Crystals of two elements compared by mean nearest-neighbour distance and density

Below are calculated values of mean nearest-neighbour distance and density for 20 crystals of two elements. The calculations used mBEEF in VASP. The mean atomic mass is not a calculated result. It follows from the formula.

| crystal | structure | mean atomic mass (u) | mean nearest-neighbour distance (Å) | density (g/cm³) |
|---|---|---|---|---|
| PtSb2 | Pa-3 | 146.2 | 2.6646 | 11.0 |
| AlAu2 | I4/mmm | 140.3 | 2.7106 | 14.7 |
| Ta2Ni | I4/mcm | 140.2 | 2.5288 | 15.6 |
| HgSe | zinc blende | 139.8 | 2.6784 | 7.8 |
| SnTe | R3m | 123.2 | 3.1305 | 6.5 |
| In7Pd3 | Im-3m | 112.3 | 2.7776 | 8.8 |
| TaP | rock salt | 106.0 | 2.5016 | 11.2 |
| Ni2Mo | Immm | 71.1 | 2.5136 | 10.0 |
| La2O3 | P-3m1 | 65.2 | 2.4267 | 6.6 |
| V3Ru | Cmcm | 63.5 | 2.5399 | 8.0 |
| ZrO | P-62m | 53.6 | 2.1770 | 6.9 |
| NbN | WC type | 53.5 | 2.2186 | 8.3 |
| ZrC | rock salt | 51.6 | 2.3475 | 6.6 |
| SnO2 | P4_2/nmc | 50.2 | 2.0354 | 7.3 |
| Y2O3 | P-3m1 | 45.2 | 2.2707 | 5.5 |
| RuO2 | rutile | 44.4 | 1.9315 | 7.1 |
| Al5Ag | Pmmm | 40.5 | 2.8184 | 4.2 |
| Ti5Si3 | P6_3/mcm | 40.4 | 2.5518 | 4.4 |
| GeO2 | P3_121 | 34.9 | 1.7371 | 4.1 |
| SiC | wurtzite | 20.0 | 1.8771 | 3.2 |

The density is highest for Ta2Ni, with 15.6 g/cm³. It is lowest for SiC, with 3.2 g/cm³. The mean atomic mass and the density tend to rise together. Some crystals do not follow this. Compare SnTe with NbN. The mean atomic mass of SnTe is higher, at 123.2 u versus 53.5 u. Its density, at 6.5 g/cm³ versus 8.3 g/cm³, is lower all the same. SnTe is the less dense of the two, even with heavier atoms. Its volume per atom is 31.479 Å³, while that of NbN is 10.693 Å³. As density is mean atomic mass divided by volume per atom, the volume difference decides it. Ta2Ni and HgSe have nearly the same mean atomic mass, at 140.2 u and 139.8 u. Their density differs clearly, at 15.6 g/cm³ and 7.8 g/cm³.